Films that contain nitrogen: calculated mean nearest-neighbour distance, band gap and ionisation energy

Listed below are 10 films that contain nitrogen with their mean nearest-neighbour distance, band gap and ionisation energy, all calculated with r2SCAN using the unnamed code.

| crystal | crystal structure | film | mean nearest-neighbour distance (Å) | band gap (eV) | ionisation energy (eV) |
|---|---|---|---|---|---|
| SrN6(010) | Fddd | 5.7 Å | 1.373 | 4.349 | 6.0 |
| AlN(110) | zinc blende | 6.2 Å | 1.817 | 3.006 | 5.9 |
| Hf2CN4(10-11) | P-3m1 | 5.7 Å | 1.705 | 3.190 | 5.8 |
| Ga5AsP3N(100) | Imm2 | 3.8 Å | 2.176 | 0.926 | 5.2 |
| Al3GaIn2N6(10-10) | – | 9 Å, In at the surface | 1.928 | 1.458 | 5.2 |
| ScInN2(11-20) | P3m1 | 7.1 Å | 2.060 | 1.622 | 4.7 |
| Sc3AlN4(010) | C2/m | 4.7 Å | 2.010 | 0.690 | 3.7 |
| Sc4AlN5(010) | Immm | 4.4 Å | 2.101 | 1.202 | 3.6 |
| Y3AlN4(11-20) | R-3m | 8.3 Å | 2.174 | 0.879 | 3.0 |
| AcN(10-10) | wurtzite | 3.7 Å | 2.407 | 0.410 | 1.9 |

Crystals with a larger band gap tend to have a higher ionisation energy. Compared with Ga5AsP3N(100), ScInN2(11-20) goes against the tendency. Its band gap is larger (1.622 eV against 0.926 eV), but its ionisation energy is lower (4.7 eV against 5.2 eV).